Calculated minimum direct gap and reflectance at 589 nm of 10 crystals that contain oxygen (TASK, VASP 6.6.1). Before these calculations, each structure was relaxed with HSE06. The formula alone gives the mean atomic mass. It is not a calculated result.

```
crystal           mean atomic mass (u)  minimum direct gap (eV)  reflectance at 589 nm (%)
Ba2TaBiO6 (C2/m)                    76                      3.5                      13.56
Mg5ZnO6 (P-6m2)                     24                      4.7                       5.23
Mg5CdO6 (P-6m2)                     27                      3.2                       5.67
PbTiO3 (P4mm)                       61                      4.0                      15.62
MgSiO3 (R-3)                        20                      9.0                       5.43
Mg5HgO6 (P-6m2)                     35                      0.7                       6.18
MgSiO3 (Cmcm)                       20                      7.6                       6.11
Ba2SnO4 (I4/mmm)                    65                      4.7                       9.33
Ca2GeO4 (I4/mmm)                    31                      5.5                       8.06
BaO (NiAs type)                     77                      4.0                      10.06
```

At 15.62 %, the reflectance at 589 nm of PbTiO3 is the highest reflectance at 589 nm in the table. At 5.23 %, that of Mg5ZnO6 is the lowest reflectance at 589 nm. On the whole, the reflectance at 589 nm is higher where the mean atomic mass is higher. The trend does not hold for BaO and PbTiO3. BaO has the higher mean atomic mass, 77 u against 61 u, but its reflectance at 589 nm is lower, 10.06 % against 15.62 %.